Computed substitution energy, distance to the site's neighbours and change in volume per atom for fluorine-doped crystals

For 18 fluorine-doped crystals, we calculated the substitution energy, distance to the site's neighbours and change in volume per atom with SevenNet-l3i5, using SevenNet, and the results are collected in the table below.

<table>
<tr><th>crystal</th><th>crystal structure</th><th>defect</th><th>substitution energy (eV)</th><th>mean distance to neighbours (Å)</th><th>change in volume (%)</th></tr>
<tr><td>La2O3</td><td>P6/mmm</td><td>F-doped, cell of 30 atoms</td><td>-1.1</td><td>2.5564</td><td>-0.004</td></tr>
<tr><td>In2O3</td><td>Ia-3</td><td>F-doped, cell of 40 atoms</td><td>-0.6</td><td>2.3756</td><td>1.169</td></tr>
<tr><td>GaInCdO4</td><td>Imma</td><td>F-doped, cell of 28 atoms</td><td>-0.6</td><td>2.3353</td><td>1.103</td></tr>
<tr><td>ZrHfN2</td><td>P4/mmm</td><td>F-doped, +1% biaxial strain in the (001) plane, cell of 32 atoms</td><td>-0.1</td><td>2.3317</td><td>0.163</td></tr>
<tr><td>Mg3Zn2O5</td><td>R-3m</td><td>F-doped, cell of 40 atoms</td><td>0.6</td><td>2.2703</td><td>1.714</td></tr>
<tr><td>TaNbN</td><td>P31m</td><td>F-doped, cell of 27 atoms</td><td>1.0</td><td>2.2570</td><td>0.447</td></tr>
<tr><td>ZrHfO4</td><td>Pc</td><td>F-doped, cell of 24 atoms</td><td>0.5</td><td>2.2275</td><td>0.814</td></tr>
<tr><td>SiSn3O8</td><td>Cmmm</td><td>F-doped, cell of 24 atoms</td><td>-0.2</td><td>2.1966</td><td>3.587</td></tr>
<tr><td>LiTiO2</td><td>P4/mmm</td><td>F-doped, cell of 32 atoms</td><td>0.0</td><td>2.1531</td><td>0.786</td></tr>
<tr><td>MgZn3O4</td><td>Cm</td><td>F-doped, −2.4% biaxial strain in the (11-20) plane, cell of 32 atoms</td><td>0.0</td><td>2.1525</td><td>1.003</td></tr>
<tr><td>HfO2</td><td>P4_2/nmc</td><td>F-doped, cell of 24 atoms</td><td>0.6</td><td>2.1168</td><td>1.083</td></tr>
<tr><td>ZrTiPb2O6</td><td>P4mm</td><td>F-doped, cell of 40 atoms</td><td>-0.9</td><td>2.0870</td><td>0.288</td></tr>
<tr><td>GeO2</td><td>Pnnm</td><td>F-doped, −1% biaxial strain in the (100) plane, cell of 24 atoms</td><td>0.2</td><td>2.0761</td><td>1.789</td></tr>
<tr><td>ZnGaTlO4</td><td>R3m</td><td>F-doped, cell of 28 atoms</td><td>-1.1</td><td>2.0412</td><td>1.538</td></tr>
<tr><td>ReO3</td><td>ReO3 type</td><td>F-doped, cell of 32 atoms</td><td>-0.9</td><td>1.9993</td><td>0.675</td></tr>
<tr><td>TiO2</td><td>C2</td><td>F-doped, cell of 24 atoms</td><td>-0.2</td><td>1.9683</td><td>1.607</td></tr>
<tr><td>SiO2</td><td>rutile</td><td>F-doped, cell of 24 atoms</td><td>1.2</td><td>1.9592</td><td>0.848</td></tr>
<tr><td>Li2PdP2O7</td><td>Imma</td><td>F-doped, cell of 24 atoms</td><td>0.7</td><td>1.8090</td><td>2.174</td></tr>
</table>

The distance to the site's neighbours of F-doped HfO2 (2.1168 Å) is close to that of F-doped ZrTiPb2O6 (2.0870 Å), whereas their substitution energy is clearly different (0.6 eV and -0.9 eV). Across these crystals, knowing the distance to the site's neighbours says little about the substitution energy.

The defects studied carry no charge, and their energies are for atoms exchanged with the pure elements.